The table covers 12 films that contain zinc. Its columns give the band gap, mean nearest-neighbour distance and surface energy, computed with PBE in Quantum ESPRESSO.

| crystal | crystal structure | film | band gap (eV) | mean nearest-neighbour distance (Å) | surface energy (J/m²) |
|---|---|---|---|---|---|
| ZnBeO2(11-20) | P3m1 | 8.9 Å | 2.41 | 1.69 | 0.4 |
| MgZn4CdO6(010) | Cm | 10.0 Å | 1.36 | 1.97 | 0.8 |
| ZnSnO3(100) | C2/m | 19.0 Å | 0.57 | 1.98 | 0.6 |
| ZnO(110) | rock salt | 13.8 Å | 0.00 | 2.10 | 1.4 |
| Zn5Se2S3(11-20) | R3m | 5.9 Å | 2.39 | 2.33 | 0.4 |
| ZnAs(001) | Pbca | 3.8 Å | 1.04 | 2.39 | 0.4 |
| ZnCo(10-10) | P6/mmm | 7.1 Å | 0.00 | 2.45 | 1.3 |
| ZnHgSe2(11-20) | P3m1 | 4.2 Å | 1.92 | 2.46 | 0.1 |
| ZnNi(110) | P4/mmm | 7.7 Å | 0.00 | 2.49 | 1.6 |
| Mn2ZnAl(110) | P4/mmm | 7.7 Å | 0.00 | 2.61 | 1.7 |
| Ti2ZnPt(110) | P4mm | 6.8 Å | 0.00 | 2.64 | 1.6 |
| Ba3ZnP2S(110) | P4/mmm | 13.2 Å | 0.48 | 2.72 | 0.3 |

Compare the surface energy with the band gap. In most cases the crystal whose surface energy is higher has the smaller band gap. MgZn4CdO6(010) is an exception. Its surface energy is higher than that of Ba3ZnP2S(110) (0.8 J/m² against 0.3 J/m²). Yet its band gap is larger: 1.36 eV against 0.48 eV.